The table lists Fermi velocity and density of states near the Fermi level for 16 crystals that contain carbon. All values were calculated with r2SCAN in Quantum ESPRESSO. The structures were not relaxed with the method used here. They were relaxed with PBEsol first.

| crystal | structure | mean Fermi velocity (×10⁵ m/s) | DOS within 0.2 eV of the Fermi level (states/eV per atom) |
|---|---|---|---|
| VFeC | P3m1 | 3.135 | 0.61 |
| ZrNbCN | P4/mmm | 8.135 | 0.35 |
| SiC | WC type | 11.405 | 0.27 |
| TaC | P6_3/mmc | 6.505 | 0.41 |
| TaC | zinc blende | 6.973 | 0.36 |
| TaC | rock salt | 9.571 | 0.31 |
| ZrNbC2 | P4/mmm | 7.238 | 0.29 |
| ZrMoC2 | P4/mmm | 6.722 | 0.39 |
| HfMoC | P3m1 | 2.203 | 0.49 |
| Zr2CN | P4/mmm | 8.717 | 0.23 |
| HfNbCN | P4/mmm | 8.356 | 0.34 |
| Hf2CN | P4/mmm | 9.239 | 0.22 |
| LiC | zinc blende | 3.735 | 1.10 |
| NbVCN | P3m1 | 2.902 | 0.62 |
| TaNbC | P3m1 | 3.966 | 0.25 |
| TaVCN | P3m1 | 2.925 | 0.65 |

Of these crystals, SiC has the highest Fermi velocity, at 11.405 ×10⁵ m/s. HfMoC has the lowest Fermi velocity, at 2.203 ×10⁵ m/s. The density of states near the Fermi level and the Fermi velocity tend to run opposite. A higher density of states near the Fermi level usually comes with a lower Fermi velocity.

This does not hold for ZrNbCN and TaNbC. ZrNbCN has the higher density of states near the Fermi level of the two, 0.35 states/eV per atom against 0.25 states/eV per atom. Its Fermi velocity of 8.135 ×10⁵ m/s is higher than the 3.966 ×10⁵ m/s of TaNbC. LiC and HfMoC likewise do not follow the tendency. With 1.10 states/eV per atom, the density of states near the Fermi level of LiC is higher than the 0.49 states/eV per atom of HfMoC. Its Fermi velocity of 3.735 ×10⁵ m/s is nonetheless higher than 2.203 ×10⁵ m/s.